## The mean nearest-neighbour distance, surface energy and ionisation energy of films with (001) faces

The following table holds the mean nearest-neighbour distance, surface energy and ionisation energy of 9 films with (001) faces. Each value was obtained from an r2SCAN calculation in VASP.

```json
[
  {"crystal": "Hf2N2O(001)", "crystal structure": "C2/c", "film": "9.6 Å", "mean nearest-neighbour distance (Å)": 2.0265, "surface energy (J/m²)": 2.4, "ionisation energy (eV)": 2.7},
  {"crystal": "ScTaO4(001)", "crystal structure": "P2_1", "film": "5.1 Å", "mean nearest-neighbour distance (Å)": 1.9703, "surface energy (J/m²)": 1.9, "ionisation energy (eV)": 4.7},
  {"crystal": "PbO2(001)", "crystal structure": "rutile", "film": "5.1 Å", "mean nearest-neighbour distance (Å)": 2.0441, "surface energy (J/m²)": 1.4, "ionisation energy (eV)": 6.6},
  {"crystal": "Sb2O3(001)", "crystal structure": "Pccn", "film": "8.1 Å", "mean nearest-neighbour distance (Å)": 1.9907, "surface energy (J/m²)": 0.8, "ionisation energy (eV)": 5.7},
  {"crystal": "YAs(001)", "crystal structure": "rock salt", "film": "5.7 Å", "mean nearest-neighbour distance (Å)": 2.8645, "surface energy (J/m²)": 0.7, "ionisation energy (eV)": 4.0},
  {"crystal": "ZnSi2SnO6(001)", "crystal structure": "C2/c", "film": "10.2 Å", "mean nearest-neighbour distance (Å)": 1.6870, "surface energy (J/m²)": 0.6, "ionisation energy (eV)": 6.2},
  {"crystal": "MgS(001)", "crystal structure": "rock salt", "film": "7.8 Å", "mean nearest-neighbour distance (Å)": 2.5473, "surface energy (J/m²)": 0.5, "ionisation energy (eV)": 5.8},
  {"crystal": "BiPO4(001)", "crystal structure": "Cmcm", "film": "14.4 Å", "mean nearest-neighbour distance (Å)": 1.6686, "surface energy (J/m²)": 0.4, "ionisation energy (eV)": 7.5},
  {"crystal": "NaBF4(001)", "crystal structure": "Cmcm", "film": "13.7 Å", "mean nearest-neighbour distance (Å)": 1.5483, "surface energy (J/m²)": 0.2, "ionisation energy (eV)": 9.8}
]
```

The ionisation energy and the surface energy broadly run in opposite directions. Compare PbO2(001) with YAs(001). The ionisation energy is 6.6 eV for PbO2(001) and 4.0 eV for YAs(001). The surface energy, however, is 1.4 J/m² for PbO2(001) and 0.7 J/m² for YAs(001), so it is higher for PbO2(001). Of all crystals in the table, NaBF4(001) has the highest ionisation energy, at 9.8 eV. The lowest ionisation energy belongs to Hf2N2O(001), at 2.7 eV.